For 9 crystals that contain lanthanum, the density, mean nearest-neighbour distance and formation energy were determined by calculation. The method was WC and the code was GPAW. Values of the mean atomic mass are derived from the formula rather than from the calculations.

```
crystal,density (g/cm³),mean nearest-neighbour distance (Å),formation energy (eV/atom),mean atomic mass (u)
Li3La (Fm-3m),2.6,3.2192,0.229,40
LaRhPb3 (I4mm),10.6,2.7996,-0.367,173
LaPbBi2 (P4/mmm),10.6,3.4383,-0.579,191
LaCu2Ge2 (I4/mmm),7.7,2.5998,-0.597,82
LaFe2As2 (I4/mmm),7.9,2.4798,-0.716,80
LaAlGe (P-6m2),5.7,2.7490,-0.725,80
LaN (rock salt),7.0,2.6278,-1.364,76
LaH2F (P6/mmm),3.9,2.3515,-1.635,40
LaScO3 (P3m1),5.7,2.1793,-3.398,46
```

A higher formation energy is, for the most part, accompanied by a larger mean nearest-neighbour distance. Comparing LaCu2Ge2 with LaAlGe illustrates a departure from the trend. With a formation energy of -0.597 eV/atom against -0.725 eV/atom, LaCu2Ge2 might be expected to follow the pattern, yet its mean nearest-neighbour distance of 2.5998 Å is smaller than the 2.7490 Å found for LaAlGe. Across the table, the formation energy spans from -3.398 eV/atom in LaScO3 up to 0.229 eV/atom in Li3La.